The table below lists the lattice parameter a and band gap of 9 crystals of space group R-3c that contain boron, all calculated with PBE in Quantum ESPRESSO 7.5. In general, PBE gives band gaps that are smaller than what is measured.

| crystal | a (Å) | band gap (eV) |
|---|---|---|
| VBO3 | 4.638 | 0.0 |
| GaBO3 | 4.628 | 3.8 |
| FeBO3 | 4.690 | 0.0 |
| Ni3B | 4.589 | 0.0 |
| TiBO3 | 4.692 | 0.0 |
| ScBO3 | 4.793 | 4.2 |
| AlBO3 | 4.507 | 5.9 |
| LuBO3 | 4.901 | 5.5 |
| YBO3 | 4.955 | 3.4 |

In this table we could not see any clear relation between the band gap and the lattice parameter a. The lattice parameter a ranges from 4.507 Å for AlBO3 up to 4.955 Å for YBO3.